## Calculated Young's modulus and transverse speed of sound of crystals that contain cobalt

For this exercise I calculated the Young's modulus and transverse speed of sound of 17 crystals that contain cobalt with SevenNet-0, running SevenNet, and collected the results in the table below. The mean atomic mass column is taken from the formula, not from the calculations.

| crystal | structure | Young's modulus (GPa) | transverse speed of sound (km/s) | mean atomic mass (u) |
|---|---|---|---|---|
| LiCoIrSi | R-3m | 158.9 | 2.39 | 71.5 |
| CoNi3Si2 | Pmc2_1 | 137.8 | 2.61 | 48.5 |
| CoNiMo2 | Pmmm | 102.7 | 1.91 | 77.4 |
| CoNi7Si4Ge4 | Pm | 99.5 | 2.25 | 54.5 |
| Co3W3Si2Ge | P-62m | 132.3 | 1.97 | 95.2 |
| CoRuSi2 | P2_1 | 149.9 | 2.71 | 54.0 |
| Ba2CoNiO5 | P4/mmm | 100.8 | 2.48 | 52.5 |
| CoHgPb4 | I422 | 17.1 | 0.72 | 181.4 |
| Ta3Co3SiGe2 | P-6 | 116.8 | 1.88 | 99.2 |
| Al3Co2CuRu2 | P2/m | 160.3 | 2.82 | 58.1 |
| MgCoO3 | R-3 | 122.3 | 3.20 | 26.2 |
| CoNiSn2 | Pmma | 89.3 | 1.95 | 88.8 |
| CoNiPd2 | P-6m2 | 131.4 | 2.18 | 82.6 |
| TiAlCoRu | F-43m | 166.3 | 2.89 | 58.7 |
| Ta2VCo6Ni3 | R3m | 159.3 | 2.28 | 78.5 |
| CoW7 | C2/m | 97.2 | 1.37 | 168.2 |
| CoRuSiGe | Pmn2_1 | 134.3 | 2.48 | 65.2 |

As a rule, where the Young's modulus is higher, the transverse speed of sound is higher too. Not every pair fits. The transverse speed of sound of Ta2VCo6Ni3 is lower than that of MgCoO3 (2.28 km/s against 3.20 km/s), although the Young's modulus of Ta2VCo6Ni3 is higher (159.3 GPa against 122.3 GPa). I split the table into the 4 crystals that contain ruthenium and the remaining ones. Their mean Young's moduli are 152.7 GPa and 112.7 GPa. No crystal in the table has a Young's modulus above that of TiAlCoRu (166.3 GPa) or below that of CoHgPb4 (17.1 GPa).